I computed the maximum atomic spin moment, degree of spin polarisation near the Fermi level and density of states near the Fermi level for 11 crystals that contain magnesium with PBE, using CP2K, and collect the results in the following table. The structures used here had already been relaxed with PBEsol. The mean atomic mass is not a result of my calculations. It follows directly from the formula.

| crystal | structure | max. spin moment of an atom (μB) | mean atomic mass (u) | degree of spin polarisation (%) | DOS within 0.2 eV of the Fermi level (states/eV per atom) |
|---|---|---|---|---|---|
| MgRu2 | cubic Laves | 0.44 | 75 | 4.25 | 1.3 |
| BaMgIrO4 | I4mm | 0.59 | 60 | 58.35 | 0.5 |
| Mg3Cu2O5 | R-3m | 0.65 | 28 | 100.00 | 0.7 |
| Sr2MgOsO6 | Fm-3m | 1.27 | 49 | 76.49 | 0.4 |
| MgCo | WC type | 1.46 | 42 | 67.97 | 1.2 |
| Mg4ReN4 | P-43m | 1.54 | 38 | 33.88 | 0.4 |
| Mg2VFeO6 | P4/mmm | 2.75 | 25 | 52.87 | 0.3 |
| MgFePb2O4 | Pmmm | 2.94 | 70 | 46.10 | 0.2 |
| MgMnBi | half-Heusler | 4.14 | 96 | 69.78 | 0.7 |
| Mg4MnO5 | I4/mmm | 4.69 | 23 | 25.96 | 0.0 |
| Mg2MnZnO4 | P4mm | 4.88 | 29 | 26.65 | 0.1 |

Among these crystals, the maximum atomic spin moment of Mg2MnZnO4 is largest, at 4.88 μB, while that of MgRu2 is smallest, at 0.44 μB. In most cases, the crystal with the larger maximum atomic spin moment has the lower density of states near the Fermi level.

I note an exception in MgCo and BaMgIrO4: MgCo has the larger maximum atomic spin moment (1.46 μB, against 0.59 μB for BaMgIrO4), while its density of states near the Fermi level of 1.2 states/eV per atom is higher than the 0.5 states/eV per atom of BaMgIrO4. The mean maximum atomic spin moment is 4.57 μB among the 3 crystals that contain manganese and 1.46 μB among the others.